## Calculated net spin moment per atom, density of states near the Fermi level and work function of films with (110) faces

For 9 films with (110) faces, we calculated the net spin moment per atom, density of states near the Fermi level and work function with LDA, using CP2K. The results are collected in the table below. The geometries used throughout were relaxed beforehand with PBEsol, a different method from the one used for the properties.

```
crystal        crystal structure    film  net moment per atom (μB)  DOS within 0.2 eV of the Fermi level (states/eV per atom)  work function (eV)
MnNiSb(110)         half-Heusler  10.3 Å                       1.3                                                      0.354                4.55
MnAlCdCu(110)               P4mm   6.0 Å                       0.9                                                      0.693                4.54
MnNi2Sn(110)             Heusler   4.2 Å                       1.2                                                      0.777                4.48
CoNiSi2(110)                Pmm2   4.3 Å                       0.0                                                      0.789                5.12
Mn2ZnAl(110)              P4/mmm   5.7 Å                       1.5                                                      0.816                4.42
MnAl(110)                 P4/mmm   7.7 Å                       1.3                                                      0.897                4.67
MnFeCoNi(110)               Pmm2   4.0 Å                       2.2                                                      1.011                4.29
MnGa(110)                 P4/mmm   3.8 Å                       1.7                                                      1.098                4.50
NiCu(110)              CsCl type   7.9 Å                       0.2                                                      1.365                5.27
```

On the whole, the work function falls as the net spin moment per atom rises. Compare MnAl(110) and MnAlCdCu(110). MnAl(110) has the larger net spin moment per atom, 1.3 μB against 0.9 μB, yet the work function of MnAl(110), at 4.67 eV, is larger than the 4.54 eV of MnAlCdCu(110). MnFeCoNi(110) has the largest net spin moment per atom in the table, at 2.2 μB, and CoNiSi2(110) has the smallest net spin moment per atom, at 0.0 μB.